Band gap, minimum optical phonon frequency and volume per atom of crystals of four elements

The rows hold 12 crystals of four elements. Their band gap, minimum optical phonon frequency and volume per atom are calculated values, obtained with BLYP in SIESTA 5.4.2. The mean atomic masses need no calculation. The formulas fix them.

| crystal | band gap (eV) | min. optical phonon at Γ (cm⁻¹) | volume per atom (Å³) | mean atomic mass (u) |
|---|---|---|---|---|
| CsRbVF6 (F-43m) | 0.000 | -736.38 | 20.470 | 43 |
| VAu2CS (P-6m2) | 0.000 | -302.53 | 18.230 | 98 |
| TaPb2BiO6 (P4/mmm) | 0.000 | -275.61 | 16.469 | 90 |
| Ca2TaBiO6 (P4/mmm) | 0.000 | -254.58 | 15.834 | 57 |
| Sr2TaBiO6 (P4/mmm) | 0.000 | -235.59 | 16.284 | 66 |
| K2VCS (P-6m2) | 0.000 | -29.80 | 24.330 | 35 |
| ZnPbSeS (R3m) | 1.320 | 37.41 | 28.234 | 96 |
| Rb2NaFeF6 (Fm-3m) | 1.668 | 49.33 | 16.123 | 36 |
| CsRbSiF6 (F-43m) | 6.960 | 65.35 | 19.455 | 40 |
| Cs2NaFeF6 (Fm-3m) | 1.712 | 73.19 | 17.594 | 46 |
| ScCu2IN2 (I-4m2) | 0.000 | 93.90 | 15.576 | 54 |
| ScGa2BiO6 (R3) | 2.259 | 114.87 | 12.552 | 49 |

- ScGa2BiO6 has the highest minimum optical phonon frequency in the table, 114.87 cm⁻¹. CsRbVF6 has the lowest minimum optical phonon frequency, -736.38 cm⁻¹.
- Sort the rows by minimum optical phonon frequency, and the band gap mostly rises along with it.
- ScCu2IN2 breaks the tendency. With 93.90 cm⁻¹, its minimum optical phonon frequency is higher than the 37.41 cm⁻¹ of ZnPbSeS. Its band gap of 0.000 eV is smaller than the 1.320 eV of ZnPbSeS.
- Of the crystals, 3 contain vanadium. Their mean minimum optical phonon frequency is -356.24 cm⁻¹, against -36.86 cm⁻¹ for the others.

BLYP band gaps usually fall short of measured ones. A minus sign on a frequency means the frequency is imaginary. The structure is then unstable in this form.